The table below lists the ionisation energy, band gap and electron affinity I have calculated so far for 6 films that contain zinc, using HSEsol in the unnamed code. The crystal structures used here had already been relaxed with HSE06 before I ran these calculations.

\begin{tabular}{lrrrrr}
\hline
crystal & crystal structure & film & ionisation energy (eV) & band gap (eV) & electron affinity (eV) \\
\hline
Zn2GeSnAs4(100) & I-4 & 5.7 Å & 5.208 & 0.5 & 4.743 \\
MgZn2N2(10-11) & P-3m1 & 12.8 Å & 4.329 & 1.3 & 3.044 \\
Zn4CdTeSe4(100) & Imm2 & 8.2 Å & 6.017 & 2.4 & 3.652 \\
ZnGeO3(001) & Pnma & 7.5 Å & 8.133 & 3.1 & 5.009 \\
MgZn2Hg2Te5(100) & I-4m2 & 6.7 Å & 5.459 & 1.7 & 3.809 \\
Zn4CdTe4Se(100) & Imm2 & 6.4 Å & 5.893 & 2.5 & 3.392 \\
\hline
\end{tabular}

Of the crystals in the table, ZnGeO3(001) has the largest band gap (3.1 eV) and Zn2GeSnAs4(100) the smallest band gap (0.5 eV). Broadly, a crystal with a higher ionisation energy also has a larger band gap in these results. I note an exception in Zn2GeSnAs4(100) compared with MgZn2N2(10-11): its ionisation energy is higher (5.208 eV versus 4.329 eV), while its band gap is smaller (0.5 eV versus 1.3 eV).